Calculated with PBEsol in VASP, the Debye temperature and entropy at 298 K of 15 elemental crystals are collected in the table below.

| crystal | structure | elastic Debye temperature (K) | entropy at 298 K (J/(K·mol of atoms)) |
|---|---|---|---|
| Si | P6_3/mmc | 620 | 20 |
| Si | Cmcm | 551 | 21 |
| P | R-3m | 585 | 23 |
| Cu | fcc | 374 | 31 |
| Cu | R-3m | 373 | 31 |
| Mg | hcp | 394 | 32 |
| Ti | hcp | 402 | 32 |
| Ti | fcc | 367 | 35 |
| Ge | P4_32_12 | 341 | 35 |
| Re | hcp | 403 | 37 |
| Ca | P6_3/mmc | 221 | 43 |
| Sb | R-3m | 219 | 46 |
| Lu | hcp | 200 | 50 |
| Sr | hcp | 136 | 55 |
| Ba | bcc | 108 | 63 |

As a general tendency, a higher entropy at 298 K goes with a lower Debye temperature in this table. One exception: Re has the higher entropy at 298 K (37 J/(K·mol of atoms) against 31 J/(K·mol of atoms) for Cu (R-3m)), yet its Debye temperature (403 K) is higher than that of Cu (R-3m) (373 K). Another departure from the trend involves Ti (hcp) and Cu (fcc). Although the entropy at 298 K of Ti (hcp) is higher (32 J/(K·mol of atoms) versus 31 J/(K·mol of atoms)), its Debye temperature of 402 K is higher than the value of 374 K for Cu (fcc). At the top of the Debye temperature range sits Si (P6_3/mmc) with 620 K. At the bottom is Ba with 108 K.